For 14 crystals that contain tellurium, the table gives the elastic constant C44 and bulk modulus calculated with MACE-MPA-0 in MACE.

```
crystal	C44 (GPa)	bulk modulus (GPa)
TiOsTe (half-Heusler)	55.85	186.61
MnCoTeSe (P3m1)	34.47	63.14
Al3Te4 (Fd-3m)	31.80	50.68
Be4CdTeS4 (R3m)	27.14	67.16
Hf4TeS7 (R3m)	23.75	38.31
Cu4TeSe5 (I4/m)	21.03	75.92
In3Te2S (P-3m1)	20.03	31.77
MnCdTe2 (R-3m)	18.94	46.77
In2CdTe4 (I-4)	18.56	24.94
Zn3PbTe4 (Pm-3m)	17.12	43.63
LiTi2Te4 (spinel)	14.89	41.91
Mn5HgTe6 (P3m1)	10.95	40.02
MgCd3Te4 (P3m1)	10.06	33.20
LiGaTe2 (R3m)	9.59	26.68
```

- As a rule, a higher elastic constant C44 goes with a higher bulk modulus in this table, though not in every case.
- Compared with LiTi2Te4, In3Te2S has the higher elastic constant C44 (20.03 GPa against 14.89 GPa), yet its bulk modulus, at 31.77 GPa against 41.91 GPa, is lower.
- Of all entries, TiOsTe has the highest elastic constant C44, at 55.85 GPa, and LiGaTe2 the lowest, at 9.59 GPa.